# Results for crystals that contain indium: band gaps

This table holds calculated band gaps for 9 crystals that contain indium. The calculations were done in VASP 6.6.1 at the rMGGAC level. The calculations used structures that had first been relaxed with r2SCAN. The mean atomic mass is given by the formula of each crystal and was not computed.

| crystal | structure | band gap (eV) | mean atomic mass (u) |
|---|---|---|---|
| In4SbAsP2 | I-42m | 1.15 | 89.74 |
| InAuS2 | R-3m | 1.91 | 93.98 |
| In3Ni2Au | Cmmm | 0.00 | 109.80 |
| InP | P4_2/mnm | 2.03 | 72.90 |
| In2S3 | P-3m1 | 1.41 | 65.16 |
| AlIn2P3 | P3m1 | 1.99 | 58.26 |
| InTe | rock salt | 0.00 | 121.21 |
| AlIn2As3 | P3m1 | 1.66 | 80.23 |
| AlIn2Sb3 | P3m1 | 1.54 | 103.65 |

The band gap falls throughout the series AlIn2P3 1.99 eV, AlIn2As3 1.66 eV, AlIn2Sb3 1.54 eV, in which one element is taken from one row further down the same group each time. There is a tendency for the mean atomic mass to be lower when the band gap is larger. One exception is InAuS2. Its band gap is larger than that of In2S3 (1.91 eV against 1.41 eV), and still its mean atomic mass, at 93.98 u, is higher than that of In2S3, at 65.16 u. Likewise, AlIn2Sb3 does not follow the tendency when set beside In4SbAsP2. Although AlIn2Sb3 has a larger band gap than In4SbAsP2 (1.54 eV and 1.15 eV), its mean atomic mass is higher, at 103.65 u against 89.74 u for In4SbAsP2.